## Results for crystals of three elements: shear modulus and density

The table lists the shear modulus and density of 8 crystals of three elements, as calculated at the MACE-MPA-0+D3(BJ) level with MACE 0.3.16. The mean atomic mass is not a result of the calculations but follows directly from the chemical formula.

```
crystal            shear modulus (GPa)  density (g/cm³)  mean atomic mass (u)
SbAsI6 (R3)                       10.1             5.29                   120
TaNb3Sb4 (Pmm2)                   74.6             9.43                   118
GaIn3Te4 (P3m1)                   12.2             5.68                   116
La2AsN (Fd-3m)                    37.9             6.66                    92
HfSiC2 (P6_3mc)                   18.8             7.27                    58
HfGeO4 (P2_12_12)                 78.8             8.12                    53
Y5GaN6 (P-6m2)                    49.6             5.15                    50
ZrSi3O8 (P2/m)                   162.1             4.63                    25
```

The highest shear modulus in the table is found for ZrSi3O8 (162.1 GPa), and the lowest for SbAsI6 (10.1 GPa). Crystals with a higher mean atomic mass tend to have a lower shear modulus. TaNb3Sb4 goes against this: its mean atomic mass is higher than that of HfSiC2 (118 u against 58 u), yet its shear modulus is higher (74.6 GPa against 18.8 GPa).